# Calculated maximum atomic spin moment and formation energy of crystals of space group C2/c

The table below lists the maximum atomic spin moment and formation energy of 18 crystals of space group C2/c, all calculated with PBE+U in VASP 6.6.1.

\begin{tabular}{lrr}
\hline
crystal & max. spin moment of an atom (μB) & formation energy (eV/atom) \\
\hline
Ni2TeSe2O8 & 1.8 & -1.335 \\
NaVGeO5 & 0.0 & -2.205 \\
Sr2CaCo2O5 & 2.5 & -2.347 \\
K2Mn3O4 & 4.5 & -1.816 \\
ZrNi2O4 & 1.8 & -2.270 \\
CaMnF5 & 3.8 & -3.434 \\
SrInCoF7 & 2.8 & -3.071 \\
Mn2CoSn3O9 & 4.6 & -1.834 \\
Eu3Al2As4 & 6.7 & -0.963 \\
RbKNiO2 & 1.8 & -1.233 \\
CrAg2F5 & 2.9 & -2.161 \\
CaNbCoO5 & 3.0 & -2.616 \\
SrNiSe2O6 & 1.8 & -1.764 \\
Li4Fe2O5 & 4.2 & -1.837 \\
Cs4Co2O5 & 2.9 & -1.504 \\
NaMnNiF6 & 3.9 & -2.659 \\
NaCoSi2O6 & 3.1 & -2.583 \\
Na2Mn3WO8 & 4.6 & -2.088 \\
\hline
\end{tabular}

Of all the crystals in the table, Eu3Al2As4 has the largest maximum atomic spin moment, 6.7 μB, and NaVGeO5 the smallest, 0.0 μB. The maximum atomic spin moment and the formation energy do not appear to be related in any clear way for these crystals. The 5 crystals that contain manganese have a mean maximum atomic spin moment of 4.3 μB, the others one of 2.7 μB.